## Computed bulk modulus and volume per atom of crystals of space group Cc

PET-MAD-S 1.6 calculations in UPET gave the bulk modulus and volume per atom listed here for 12 crystals of space group Cc.

| crystal | bulk modulus (GPa) | volume per atom (Å³) |
|---|---|---|
| MgZn3Hg2Se6 | 53 | 25.438 |
| InAuS3 | 24 | 24.169 |
| Li2GeSe3 | 30 | 23.788 |
| Si2Ge3Sn | 68 | 23.552 |
| AlGaS3 | 37 | 21.898 |
| Al3AsP2 | 75 | 21.289 |
| Si5GeP8 | 63 | 20.902 |
| Nb4AsP3 | 167 | 16.380 |
| PdPtSi2 | 162 | 14.912 |
| Ge2SnC3 | 163 | 13.242 |
| HfSi3Ge2N8 | 188 | 12.019 |
| TiWO5 | 110 | 11.379 |

Where the bulk modulus was higher, the volume per atom was mostly smaller. Against this tendency, Nb4AsP3 had a higher bulk modulus than TiWO5 (167 GPa and 110 GPa) but a larger volume per atom (16.380 Å³ and 11.379 Å³). Of the crystals listed, HfSi3Ge2N8 had the highest bulk modulus, 188 GPa, and InAuS3 the lowest bulk modulus, 24 GPa.